### Calculated mean nearest-neighbour distance and density for a set of crystals that contain tantalum

Calculations with the unnamed code at the r2SCAN level supply the mean nearest-neighbour distance and density of the 19 crystals that contain tantalum assembled in the table. The mean atomic mass requires no calculation, since it is fixed by the formula of each crystal.

```
crystal     structure  mean nearest-neighbour distance (Å)  mean atomic mass (u)  density (g/cm³)
Li2TaNbO6         R-3                               1.9834                    38              6.0
LaTaSiGeO8      I-4m2                               1.7829                    46              6.2
TaAg2AsO6         R-3                               1.9725                    57              8.6
TaNb3C4          R-3m                               2.2330                    63              9.4
Ba2TaRuO6      P4/mmm                               2.1535                    65              8.1
TaMo3N4         P-3m1                               2.1662                    66             10.7
TaAl5CuW       P4/mmm                               2.6670                    70              7.8
TaO2         P4_2/mnm                               2.0017                    71             10.1
Ta2VCN2            Pm                               2.0589                    75             11.5
TaVNi4           Pmmn                               2.4755                    78             10.7
TaAl4W         P4/mmm                               2.7041                    79              8.3
ZrTaV4          I-4m2                               2.6606                    79              8.4
TiTaAlRu         P4mm                               2.6994                    89              9.3
TaWC2          P4/mmm                               2.2058                    97             15.0
TaWSiC           P3m1                               2.3055                   101             12.8
TaNbMo           I4mm                               2.7706                   123             12.0
Ta3Pd           Pm-3n                               2.6587                   162             15.6
TaNb2Bi3           Cm                               2.8709                   166             12.0
TaW3Mo           Fmm2                               2.7344                   166             17.0
```

In most of these crystals a higher density is matched by a higher mean atomic mass, although this holds as a tendency rather than a rule. One departure from the trend concerns TaMo3N4 and TaAl4W. Although the density of TaMo3N4 is higher, at 10.7 g/cm³ compared with 8.3 g/cm³, its mean atomic mass is lower, 66 u against 79 u. The atoms of TaAl4W are heavier on average than those of TaMo3N4, yet TaAl4W is the less dense crystal. The explanation lies in the volume per atom, which is 15.71 Å³ for TaAl4W and only 10.17 Å³ for TaMo3N4. Likewise, TaAg2AsO6 has a higher density than TaAl5CuW, with 8.6 g/cm³ against 7.8 g/cm³, but its mean atomic mass of 57 u is nonetheless lower than that of TaAl5CuW, which is 70 u. Although its atoms are heavier, TaAl5CuW is the less dense of the two, because they take up more room, with a volume per atom of 14.93 Å³ against 10.95 Å³ for TaAg2AsO6. A mean density of 7.8 g/cm³ is found for the 5 crystals that contain oxygen, whereas the others reach an average of 11.5 g/cm³. The density spans the range from 6.0 g/cm³ for Li2TaNbO6 to 17.0 g/cm³ for TaW3Mo.